Calculations with PBEsol in VASP gave the bulk modulus, linear thermal expansion coefficient at 300 K and volume per atom listed here. The table holds 7 elemental crystals.

```
crystal	bulk modulus (GPa)	linear thermal expansion at 300 K (×10⁻⁶/K)	volume per atom (Å³)
Sn (Cmcm)	36.17	3.3	37.607
Ge (P4_32_12)	60.99	6.5	20.354
Rh (R-3m)	295.50	7.7	13.527
V (bcc)	198.54	8.0	12.951
Cu (P6_3/mmc)	166.01	14.1	11.357
Ag (P6_3/mmc)	117.61	16.8	16.660
Ga (Cmce)	61.37	19.0	19.047
```

- Bulk modulus and volume per atom tend to move in opposite directions. Where the bulk modulus is higher, the volume per atom is usually smaller.
- Compare Rh with Cu. Rh has the higher bulk modulus: 295.50 GPa against 166.01 GPa. Its volume per atom is larger, though: 13.527 Å³ against 11.357 Å³.
- The largest volume per atom in the table belongs to Sn. The smallest belongs to Cu.